The table below lists the elastic constant C44, Young's modulus and effective hole mass of 14 crystals of space group R3m, calculated with PBEsol in the unnamed plane-wave code.

```
crystal     C44 (GPa)  Young's modulus (GPa)  hole mass (mₑ)
Y2ScInN4        95.38                 269.71           0.425
ZrSn2N4         73.03                 215.55           1.229
Si3Ge11         47.23                 127.33           0.069
MgZn4O5         34.90                 111.87           0.551
AlGa4As5        37.50                 105.85           0.094
Ga3In2P5        36.28                 105.56           0.205
Al3In2AsP4      33.26                  97.66           0.252
Zn4CdS5         25.12                  78.26           0.480
Al4GaSb5        26.07                  74.63           0.131
Zn5Te4Se        21.65                  64.05           0.189
Zn5Cd2Se7       19.47                  61.47           0.279
Mg2Zn2CdS5      18.43                  60.10           0.559
Cd5Se4S         13.60                  43.23           0.160
AgSbS2           8.60                  43.09           0.585
```

Knowing the effective hole mass of a crystal in this table tells you little about its elastic constant C44.